### Calculated volume per atom and minimum direct gap of crystals of space group Amm2

The following table contains volume per atom and minimum direct gap for 7 crystals of space group Amm2. The values were calculated with SIESTA 5.4.2 at the LDA level. Some of these crystals exist only on paper, and calculations of this kind do not show whether all of them can be made.

```
crystal     volume per atom (Å³)  minimum direct gap (eV)
Na5LiS6                     20.3                     1.50
Sr2TaBiO6                   16.0                     1.68
BaSrZr2O6                   14.0                     3.44
MgZnSn4O10                  13.1                     1.39
CaZn3O4                     13.0                     1.38
RbNbO3                      12.9                     2.37
LiNbO3                      12.0                     3.09
```

Within this set of crystals, the volume per atom shows no evident dependence on the minimum direct gap. The volume per atom ranges from 12.0 Å³ for LiNbO3 to 20.3 Å³ for Na5LiS6.